**Crystals that contain nickel: minimum optical phonon frequency, longitudinal speed of sound and transverse speed of sound**

Recorded below are the minimum optical phonon frequency, longitudinal speed of sound and transverse speed of sound of 14 crystals that contain nickel. Every value was calculated with MACE-MPA-0 using MACE.

| crystal | structure | min. optical phonon at Γ (cm⁻¹) | longitudinal speed of sound (km/s) | transverse speed of sound (km/s) |
|---|---|---|---|---|
| MnCo2NiB4 | Pm | 162.13 | 7.47 | 4.148 |
| TiAl8CoNi4 | P2/m | 102.01 | 7.01 | 3.920 |
| TiNiSi | half-Heusler | 235.90 | 6.77 | 3.702 |
| NiPtRu6 | P-6m2 | 101.40 | 6.38 | 3.484 |
| MnCoNi6 | P4/mmm | 143.35 | 6.17 | 3.411 |
| CoNi2Ru2Si10 | R3m | 44.84 | 6.12 | 2.197 |
| HfTi2NiSi4 | Pm | 101.99 | 5.94 | 2.880 |
| NiMo3 | P2/m | 55.23 | 5.86 | 2.676 |
| NiPtRu2 | Cm | 95.50 | 5.60 | 3.053 |
| CoNiCu | Cm | 119.91 | 5.37 | 2.790 |
| MnFe2Ni | P2/m | 117.25 | 5.27 | 2.996 |
| CoNiPd | P-6m2 | 69.73 | 5.24 | 2.706 |
| Zr4NiPt3Ge4 | R3m | 50.19 | 5.06 | 2.472 |
| NiCuAg4Sn2 | Pmm2 | 34.89 | 3.38 | 1.399 |

On the whole, the minimum optical phonon frequency is higher where the transverse speed of sound is higher. An exception is NiPtRu6: its transverse speed of sound is higher than that of CoNiCu (3.484 km/s against 2.790 km/s), yet its minimum optical phonon frequency is lower (101.40 cm⁻¹ against 119.91 cm⁻¹). A mean minimum optical phonon frequency of 146.63 cm⁻¹ is found for the 3 crystals that contain titanium, and of 90.40 cm⁻¹ for the rest.